## Results for crystals that contain magnesium: volumes per atom

Using UPET with PET-MAD-S 1.6, we obtained the volumes per atom of 8 crystals that contain magnesium, listed in the table below. Unlike the other columns, the mean atomic mass comes from the formula and not from the calculations.

```
crystal           mean atomic mass (u)  volume per atom (Å³)
MgH2 (Imma)                          9                 16.31
Mg3Al (P6_3/mmc)                    25                 20.47
Na2MgCl4 (Pbam)                     30                 22.24
Mg2ZnS3 (P-3m1)                     35                 17.21
Mg2TeS (P-4m2)                      52                 27.73
Mg3SbAs (P2/m)                      54                 23.67
MgCuSe2 (Pmn2_1)                    61                 23.23
MgZrSb2 (R-3m)                      90                 26.08
```

No crystal in the table exceeds the volume per atom of Mg2TeS, and none falls below that of MgH2. In most pairs of crystals, the one with the higher mean atomic mass also has the larger volume per atom. MgCuSe2 and Mg2TeS go against this tendency. MgCuSe2 has the higher mean atomic mass (61 u against 52 u), yet its volume per atom, 23.23 Å³, is smaller than that of Mg2TeS, 27.73 Å³.